Below are 10 point defects in crystals that contain lanthanum with their gap between filled and empty levels, maximum shift of a host atom and maximum atomic spin moment. All values are calculated: PBE, run in the unnamed code.

| crystal | crystal structure | defect | gap between filled and empty levels (eV) | max. shift of a host atom (Å) | max. spin moment of an atom (μB) |
|---|---|---|---|---|---|
| LaYGeO5 | Pc | H interstitial, cell of 33 atoms | 0.542 | 0.85 | 0.128 |
| LaGd3O6 | Pm | O vacancy (site 4 of 6), cell of 29 atoms | 0.312 | 0.08 | 6.776 |
| Ba2LaTaO6 | R-3 | Ta interstitial, cell of 31 atoms | 0.236 | 1.62 | 0.172 |
| LaCuO2 | R-3m | Cu interstitial, −1.5% biaxial strain in the (0001) plane, cell of 29 atoms | 0.080 | 0.15 | 0.098 |
| LaYTa2O8 | C2 | Cu interstitial, cell of 25 atoms | 0.053 | 0.21 | 0.060 |
| LaSc2GaO6 | R3 | H interstitial, cell of 41 atoms | 0.000 | 0.25 | 0.123 |
| La4Ti5Te3O24 | P1 | Ti vacancy (site 1 of 5), cell of 35 atoms | 0.000 | 0.58 | 0.622 |
| NaSr2LaTi4O12 | P-42m | Ti vacancy, cell of 39 atoms | 0.000 | 0.28 | 0.397 |
| LaAgO2 | P6_3/mmc | Ag vacancy, cell of 31 atoms | 0.000 | 0.20 | 0.093 |
| LaHf2AgO6 | Pmn2_1 | Ag vacancy, cell of 39 atoms | 0.000 | 0.13 | 0.138 |

The maximum shift of a host atom and the gap between filled and empty levels show no clear connection here.